For 10 crystals that contain tellurium we have calculated the lattice thermal conductivity at 300 K and longitudinal speed of sound with PBEsol, using the unnamed plane-wave code, and the results are collected in the following table.

```
crystal,structure,lattice thermal conductivity at 300 K (W/(m K)),longitudinal speed of sound (km/s)
Hg3TeSeS,Imm2,0.5,2.94
MgHgTe2,P3m1,2.0,3.05
SnPb3Te4,C2/m,1.8,3.24
CdAg2GeTe4,I-42m,1.3,3.29
Cd4Te2SeS,P3m1,3.2,3.43
GaAgTe2,I-42d,2.7,3.49
Cu3SbTe4,I-42m,5.0,3.62
MgCu2GeTe4,I-42m,5.3,3.77
CuGeAsTe,R3m,11.2,3.92
MgZn3Te2Se2,P3m1,6.3,3.93
```

The longitudinal speed of sound spans a range from 2.94 km/s for Hg3TeSeS up to 3.93 km/s for MgZn3Te2Se2. The longitudinal speed of sound tends to follow the lattice thermal conductivity at 300 K. Crystals whose lattice thermal conductivity at 300 K is higher mostly show a higher longitudinal speed of sound, though not in every case. Exceptions exist, and MgHgTe2 and CdAg2GeTe4 provide one. Although MgHgTe2 has the higher lattice thermal conductivity at 300 K of the two, 2.0 W/(m K) against 1.3 W/(m K), its longitudinal speed of sound of 3.05 km/s is lower than that of CdAg2GeTe4, 3.29 km/s. It is useful to split the table. The 3 crystals that contain copper average 3.77 km/s in longitudinal speed of sound, while the others average 3.34 km/s.